This table holds 17 point defects in crystals that contain cadmium. For each one it gives the gap between filled and empty levels and defect formation energy, as calculated with PBEsol in GPAW 26.7.0.

| crystal | crystal structure | defect | gap between filled and empty levels (eV) | defect formation energy (eV) |
|---|---|---|---|---|
| Zn3Cd3SeS5 | P3m1 | Cd vacancy (site 1 of 3), cell of 35 atoms | 0.00 | 3.71 |
| Cd3TeSe2 | P3m1 | Cd vacancy (site 6 of 6), cell of 35 atoms | 0.00 | 3.14 |
| Cd3HgS4 | P3m1 | S vacancy (site 3 of 4), cell of 31 atoms | 1.00 | 2.95 |
| Zn3Cd2S5 | R3m | Cd interstitial, cell of 31 atoms | 0.53 | 2.82 |
| Cd2AsPSe6 | – | Se-on-Cd antisite (site 2 of 2), sheet, cell of 30 atoms | 0.69 | 2.45 |
| Zn2Cd2SeS3 | P3m1 | Cd interstitial, cell of 33 atoms | 0.00 | 2.24 |
| CdZnS2 | R3m | S vacancy (next to 3 Cd and 1 Zn), cell of 27 atoms | 1.89 | 2.03 |
| Lu4CdNi | F-43m | Cd vacancy, cell of 23 atoms | 0.00 | 2.00 |
| CdCu2SnSe4 | I-42m | Sn interstitial, cell of 33 atoms | 0.00 | 1.83 |
| CdPb4Te4S | R3m | Te-on-Pb antisite (site 2 of 4), cell of 30 atoms | 0.17 | 1.67 |
| Cd3SeS2 | P3m1 | S interstitial, cell of 37 atoms | 0.46 | 1.33 |
| CdSe2 | Pa-3 | Se vacancy, cell of 23 atoms | 0.61 | 0.85 |
| Cd3Te2Se | Pm | Te-on-Se antisite (site 2 of 2), cell of 24 atoms | 0.50 | 0.37 |
| ZnCdTeSe | R3m | Cd-on-Zn antisite, cell of 28 atoms | 0.63 | 0.17 |
| CdPb2SeS2 | P3m1 | S-on-Se antisite, cell of 24 atoms | 0.55 | -0.05 |
| ZnCdSeS | Pmc2_1 | S-on-Se antisite, cell of 32 atoms | 0.96 | -0.24 |
| In2CdO4 | spinel | In-on-Cd antisite, cell of 28 atoms | 0.00 | -0.42 |

The defect formation energy ranges from -0.42 eV for the In-on-Cd antisite in In2CdO4 to 3.71 eV for the Cd vacancy in Zn3Cd3SeS5. In this table, the defect formation energy and the gap between filled and empty levels show no clear relation. Compare the S vacancy in CdZnS2 with the Cd vacancy in Lu4CdNi. Their defect formation energy is close, 2.03 eV and 2.00 eV. But the gap between filled and empty levels is 1.89 eV for the S vacancy in CdZnS2 and 0.00 eV for the Cd vacancy in Lu4CdNi.